# Crystals of space group I2_12_12_1: density, formation energy and maximum zone-centre phonon frequency without LO shift

Below are 6 crystals of space group I2_12_12_1. Their density, formation energy and maximum zone-centre phonon frequency without LO shift come from calculations with MACE-MPA-0 in MACE. We did not calculate the mean atomic mass. It comes directly from the formula of each crystal.

```
crystal	mean atomic mass (u)	density (g/cm³)	formation energy (eV/atom)	max. phonon at Γ, no LO shift (cm⁻¹)
MgZnGeO4	32	4.25	-2.076	712
LaTiS2N	53	4.84	-1.622	597
GeSeS	61	3.78	-0.291	337
Zn2HgS3	71	5.90	-0.412	297
Zn2HgSe3	95	6.74	-0.388	196
Zn2HgTe3	119	6.99	-0.252	171
```

- Zn2HgTe3 has the highest density in the table, at 6.99 g/cm³. GeSeS has the lowest density, at 3.78 g/cm³.
- There is a trend in the table. Crystals with a higher maximum zone-centre phonon frequency without LO shift tend to have a lower density.
- MgZnGeO4 does not fit the trend when compared with GeSeS. It has the higher maximum zone-centre phonon frequency without LO shift of the two (712 cm⁻¹ and 337 cm⁻¹). However, its density is higher (4.25 g/cm³ and 3.78 g/cm³).